Crystals of four elements compared by densities of states near the Fermi level

For 11 crystals of four elements, the densities of states near the Fermi level were calculated with r2SCAN, using VASP 6.6.1. The results are collected in the table that follows. The crystal structures used here had previously been relaxed with PBE. Mean atomic masses follow from the chemical formulas and are therefore not computed quantities.

| crystal | structure | DOS within 0.2 eV of the Fermi level (states/eV per atom) | mean atomic mass (u) |
|---|---|---|---|
| MgCoSn2H6 | Amm2 | 0.222 | 33 |
| NaLaVO4 | I4mm | 0.502 | 40 |
| VCoRuSi6 | P3m1 | 0.476 | 42 |
| RbScCuN2 | P-4m2 | 0.182 | 44 |
| Zr2Nb2MoC5 | R-3m | 0.320 | 52 |
| Cd3Ge3B2C2 | P-6m2 | 0.322 | 60 |
| CaOsSeO2 | P4/mmm | 0.427 | 68 |
| TiTaPb2O6 | Pmm2 | 0.311 | 74 |
| VInSnC | P3m1 | 0.488 | 74 |
| ZrHf3TiN5 | Imm2 | 0.337 | 74 |
| CdAu2Pt2Ge | P-6m2 | 0.371 | 162 |

In this table, the density of states near the Fermi level and the mean atomic mass show no clear relation to each other. Separating out the 3 crystals that contain vanadium gives an average density of states near the Fermi level of 0.489 states/eV per atom for this group and 0.311 states/eV per atom for all others. It should be kept in mind that such calculations say nothing about whether every one of these crystals can be synthesised. Some are known only as theoretical structures.